The table collects r2SCAN+D4 results from VASP for the formation energy, shear modulus, minimum direct gap and bulk modulus of 7 crystals of three elements.

```
crystal     structure  formation energy (eV/atom)  shear modulus (GPa)  minimum direct gap (eV)  bulk modulus (GPa)
InB3N4          P-43m                       -0.36                150.0                      3.9                 283
CdH2O2          P-3m1                       -1.19                 26.6                      2.6                  55
K4SeS            R-3m                       -1.27                  9.2                      2.7                  19
CsKS     half-Heusler                       -1.22                  4.9                      2.9                  17
K2IBr          P4/mmm                       -1.93                  8.5                      4.2                  17
CsKSe    half-Heusler                       -1.23                  4.6                      2.6                  15
CsKTe    half-Heusler                       -1.17                  4.0                      2.6                  13
```

The shear modulus ranges from 4.0 GPa for CsKTe to 150.0 GPa for InB3N4. The bulk modulus and the shear modulus follow a common tendency, with a higher bulk modulus generally going with a higher shear modulus. Along CsKS 4.9 GPa, CsKSe 4.6 GPa, CsKTe 4.0 GPa, one element descends its group and the shear modulus falls with each step.